**Overview of the calculated density of states near the Fermi level and formation energy of crystals of space group Immm**

The table reports density of states near the Fermi level and formation energy for 8 crystals of space group Immm. These values were not measured but calculated, with PBEsol in VASP 6.6.1.

```
crystal   DOS within 0.2 eV of the Fermi level (states/eV per atom)  formation energy (eV/atom)
Sr2CuO3                                                         0.1                     -2.1864
Zn2SnSe3                                                        0.2                     -0.3922
Co2PdSi6                                                        0.3                     -0.5012
NiAsS                                                           0.4                     -0.1213
Au4Pt                                                           0.4                      0.0239
In3Cu                                                           0.4                      0.0646
NiAsSe                                                          0.4                     -0.1055
NiAsTe                                                          0.6                     -0.0413
```

A broad positive relation between formation energy and density of states near the Fermi level is seen: the crystals with a higher formation energy mostly show a higher density of states near the Fermi level. An exception to this tendency is provided by In3Cu and NiAsTe: In3Cu has the higher formation energy of the two (0.0646 eV/atom against -0.0413 eV/atom), yet its density of states near the Fermi level (0.4 states/eV per atom) is lower than that of NiAsTe (0.6 states/eV per atom). A mean density of states near the Fermi level of 0.5 states/eV per atom is obtained for the 3 crystals that contain nickel, and one of 0.3 states/eV per atom for the rest.